Record of maximum zone-centre phonon frequency without LO shift and shear modulus for crystals of space group P-3m1

For 13 crystals of space group P-3m1, the maximum zone-centre phonon frequency without LO shift and shear modulus were calculated with PET-OMat-S using UPET 0.3.1. The results are tabulated below. The column for mean atomic mass came from the chemical formula alone, not from any calculation.

<table>
<tr><th>crystal</th><th>max. phonon at Γ, no LO shift (cm⁻¹)</th><th>shear modulus (GPa)</th><th>mean atomic mass (u)</th></tr>
<tr><td>CrMo5N6</td><td>559.64</td><td>199.3</td><td>51.32</td></tr>
<tr><td>HfWN2</td><td>508.97</td><td>181.3</td><td>97.59</td></tr>
<tr><td>Ti4BS2N</td><td>608.22</td><td>112.2</td><td>35.05</td></tr>
<tr><td>Mn3Ga2Co6Sb</td><td>265.53</td><td>92.0</td><td>64.97</td></tr>
<tr><td>ZrTa2N3</td><td>530.12</td><td>80.1</td><td>82.52</td></tr>
<tr><td>Mn4Sn2CN</td><td>563.31</td><td>56.1</td><td>60.40</td></tr>
<tr><td>Al6Co3AgIr2</td><td>334.83</td><td>55.5</td><td>69.25</td></tr>
<tr><td>Al2Co</td><td>344.43</td><td>51.4</td><td>37.63</td></tr>
<tr><td>Al6Co3AgPt2</td><td>311.28</td><td>42.4</td><td>69.73</td></tr>
<tr><td>MnCo2RuPb2</td><td>186.52</td><td>40.1</td><td>114.71</td></tr>
<tr><td>BaCaLi2As2</td><td>374.11</td><td>29.4</td><td>56.86</td></tr>
<tr><td>CuAgSn2</td><td>181.56</td><td>17.4</td><td>102.21</td></tr>
<tr><td>Cs2BaTiS4</td><td>247.01</td><td>7.1</td><td>72.41</td></tr>
</table>

The table showed a tendency for the maximum zone-centre phonon frequency without LO shift to be higher in crystals whose shear modulus was higher. Against this tendency, the maximum zone-centre phonon frequency without LO shift of Mn3Ga2Co6Sb (265.53 cm⁻¹) was lower than that of BaCaLi2As2 (374.11 cm⁻¹), even though Mn3Ga2Co6Sb had the higher shear modulus (92.0 GPa against 29.4 GPa). The maximum zone-centre phonon frequency without LO shift was highest for Ti4BS2N (608.22 cm⁻¹) and lowest for CuAgSn2 (181.56 cm⁻¹). The 5 crystals that contain nitrogen had a mean maximum zone-centre phonon frequency without LO shift of 554.05 cm⁻¹. The others had a mean of 280.66 cm⁻¹. The maximum zone-centre phonon frequency without LO shift of Mn4Sn2CN (563.31 cm⁻¹) differed clearly from that of Al6Co3AgIr2 (334.83 cm⁻¹), even though their shear modulus was nearly equal (56.1 GPa and 55.5 GPa).